**Calculated values of entropy at 298 K, Young's modulus and mean nearest-neighbour distance for crystals of space group R-3c**

For 10 crystals of space group R-3c, the entropy at 298 K, Young's modulus and mean nearest-neighbour distance were calculated with PET-OMAD-S using UPET, and the results are given in the table.

```
crystal  entropy at 298 K (J/(K·mol of atoms))  Young's modulus (GPa)  mean nearest-neighbour distance (Å)
ZnCO3                                       16                 151.14                                 1.45
In2S3                                       33                  65.97                                 2.56
AlCl3                                       28                  79.62                                 2.34
LuBSe3                                      37                  57.92                                 2.11
Ga2O3                                       17                 242.29                                 1.93
Al2S3                                       22                 135.52                                 2.38
In2O3                                       21                 166.20                                 2.13
GaF3                                        22                  94.69                                 1.90
MgCO3                                       13                 178.28                                 1.45
Al2O3                                       11                 377.09                                 1.86
```

Across the table, a higher Young's modulus mostly coincides with a lower entropy at 298 K. The tendency does not hold for Ga2O3 and ZnCO3. With a Young's modulus of 242.29 GPa, Ga2O3 exceeds ZnCO3 (151.14 GPa), but its entropy at 298 K, 17 J/(K·mol of atoms), is higher than that of ZnCO3, 16 J/(K·mol of atoms). The Young's modulus is highest for Al2O3 (377.09 GPa) and lowest for LuBSe3 (57.92 GPa). In the sequence Al2O3 377.09 GPa, Ga2O3 242.29 GPa, In2O3 166.20 GPa, only one element changes, moving down its group, and the Young's modulus decreases throughout.